## Table of band gaps for crystals of space group C2/c that contain oxygen

Below are the band gaps of 8 crystals of space group C2/c that contain oxygen. They were calculated, not measured. The method was HSE06@PBE, and the program was GPAW. Before these calculations, all structures were relaxed with PBE. The mean atomic mass is not a result of the calculations. It follows from the formula.

```
crystal,mean atomic mass (u),band gap (eV)
LaTaO4,64,5.94
GaAuO3,63,2.78
Na2PbO2,57,2.76
YTaO4,56,5.92
GeSnO3,48,2.30
Y2GeO5,41,5.75
Zn3As2O8,36,4.17
Zn3P2O8,30,5.30
```

Sorting the crystals by mean atomic mass does not put them in any clear order of band gap. Sorted by band gap, the table starts with GeSnO3 at 2.30 eV. It ends with LaTaO4 at 5.94 eV. Compare LaTaO4 with GaAuO3. Their mean atomic masses nearly match, 64 u against 63 u. Their band gaps, 5.94 eV and 2.78 eV, are clearly apart.